Table of band gap, volume per atom and formation energy for crystals that contain selenium

Calculations with r2SCAN in VASP gave the band gap, volume per atom and formation energy of 17 crystals that contain selenium. The table shows the results. The mean atomic mass is set by the formula of each crystal. The calculations do not affect it.

```
crystal          structure  band gap (eV)  volume per atom (Å³)  mean atomic mass (u)  formation energy (eV/atom)
RbHg2AsSe            I-4m2          0.000                 34.30                   128                       -0.39
HgPb5Se2S4           P-6m2          0.288                 32.55                   127                       -0.46
Sn8Pb2Te5Se5            Cm          0.217                 31.02                   120                       -0.38
Cd4Pb2Se3S3           P3m1          1.599                 30.24                   100                       -0.64
In3AgSbAsSe2            Pm          0.000                 29.95                   101                       -0.40
Cd5TeSe3S             Imm2          0.902                 29.36                    96                       -0.71
Sr2CaSe3             P-3m1          2.588                 29.34                    75                       -2.35
Y4As2Se3             P-6m2          0.000                 27.81                    82                       -1.69
Sn2Pb3Se2S3           C2/m          0.208                 26.97                   111                       -0.56
Ge4SnTe2Se3           I4mm          0.379                 25.89                    90                       -0.13
TeSe3                 Fmmm          0.000                 25.23                    91                        0.20
Na4TiZn2SnSe6S2         Cm          1.048                 24.71                    58                       -1.03
ZnCu2PbSe4           I-42m          0.000                 23.93                    89                       -0.42
CdWSe4                Pnc2          0.000                 23.62                   102                       -0.25
Ag2HgSiSe3O             Cm          0.413                 23.48                    87                       -0.54
Zn3Te2Se              C2/m          0.000                 22.11                    88                       -0.31
Al2TeSe             P4/mmm          0.000                 20.89                    65                        0.14
```

In most cases, a larger volume per atom comes with a higher mean atomic mass. Sr2CaSe3 and CdWSe4 go against this trend. Sr2CaSe3 has the larger volume per atom of the two, 29.34 Å³ against 23.62 Å³. Yet its mean atomic mass is lower: 75 u against 102 u. The smallest volume per atom belongs to Al2TeSe (20.89 Å³). The largest belongs to RbHg2AsSe (34.30 Å³). We can split the table in two. The 3 crystals that contain zinc average 23.58 Å³ in volume per atom. The others average 27.90 Å³.